Here we look at 8 crystals of space group Cmc2_1. The table shows their band gap and maximum zone-centre phonon frequency without LO shift. We calculated these values with r2SCAN+D3(BJ), using VASP.

| crystal | band gap (eV) | max. phonon at Γ, no LO shift (cm⁻¹) |
|---|---|---|
| GaInTe3 | 0.804 | 229.3 |
| GaInO3 | 2.152 | 720.8 |
| In2Te3 | 0.475 | 190.8 |
| In2S3 | 1.762 | 361.2 |
| ScHO2 | 4.989 | 3215.0 |
| GaInSeS2 | 1.939 | 387.1 |
| GaInS3 | 2.287 | 393.8 |
| HgBr2 | 2.630 | 234.6 |

Which crystal has the largest band gap? The answer is ScHO2, with 4.989 eV. The smallest band gap is found for In2Te3, with 0.475 eV. A pattern appears when we sort by maximum zone-centre phonon frequency without LO shift. As the maximum zone-centre phonon frequency without LO shift becomes higher, the band gap mostly becomes larger. Some crystals may break the pattern. Not every crystal follows this trend. Compare GaInO3 with HgBr2. GaInO3 has the higher maximum zone-centre phonon frequency without LO shift of the two, 720.8 cm⁻¹ against 234.6 cm⁻¹. Yet its band gap is smaller, 2.152 eV against 2.630 eV.